# Densities of states near the Fermi level calculated for crystals of two elements

For this part of the report, 11 crystals of two elements were calculated with r2SCAN in GPAW, and their densities of states near the Fermi level are given in the table. The crystal structures used here had been relaxed beforehand with PBE. The column with the mean atomic mass was added from the formulas and was not an output of the calculations.

```
crystal     structure  mean atomic mass (u)  DOS within 0.2 eV of the Fermi level (states/eV per atom)
TiC          P6_3/mmc                  29.9                                                       0.11
AlNi        CsCl type                  42.8                                                       0.41
NiSi             Pnma                  43.4                                                       0.27
Fe2Ni     cubic Laves                  56.8                                                       0.67
LiAg        CsCl type                  57.4                                                       0.27
Ge3C           P6_3mc                  57.5                                                       0.14
Si2Sn    antifluorite                  58.3                                                       0.55
Ge9Sn            Imm2                  77.2                                                       0.02
Cu3Au      Cu3Au type                  96.9                                                       0.30
LiPt        CsCl type                 101.0                                                       0.33
Ag3Pd            Pnnm                 107.5                                                       0.32
```

I looked for a link between mean atomic mass and density of states near the Fermi level but found none that was clear in these data. The highest density of states near the Fermi level in the table was found for Fe2Ni, at 0.67 states/eV per atom, while the lowest density of states near the Fermi level was that of Ge9Sn, at 0.02 states/eV per atom. The mean density of states near the Fermi level was 0.45 states/eV per atom for the 3 crystals that contain nickel and 0.26 states/eV per atom for the remaining ones.